### Crystals that contain indium compared by densities

Take 9 crystals that contain indium. Their densities were worked out with PBEsol in GPAW 26.7.0, and that is what the table shows. The mean atomic mass column is different from the others, since it comes straight from the formula rather than from any calculation.

```
crystal        structure  density (g/cm³)  mean atomic mass (u)
Sc2InF9             Cmmm            3.108                    31
Al2In2AsP3            Pm            4.003                    56
InCuAsCl      I2_12_12_1            4.974                    72
Ga5In2Sb5As2          Cm            5.591                    95
InCuSe2            I-42d            5.790                    84
InBSb2               R3m            6.059                    92
In3Au2Pd            P3m1           11.163                   141
MnInNiAu           F-43m           11.467                   106
In2Au4PdSn          Pmm2           13.219                   155
```

The density and the mean atomic mass go the same way on the whole, in that the higher the one, the higher the other, as a rule rather than without fail. An exception is InCuSe2: its density is higher than that of Ga5In2Sb5As2 (5.790 g/cm³ against 5.591 g/cm³), yet its mean atomic mass is lower (84 u against 95 u). So Ga5In2Sb5As2 has the heavier atoms and still the lower density, because its atoms take up more room, 28.362 Å³ each compared with 24.111 Å³ in InCuSe2. If you run down the column, In2Au4PdSn has the highest density at 13.219 g/cm³, and Sc2InF9 has the lowest at 3.108 g/cm³. Of the crystals here, 3 contain gold. Their mean density is 11.950 g/cm³, against 4.921 g/cm³ for the others.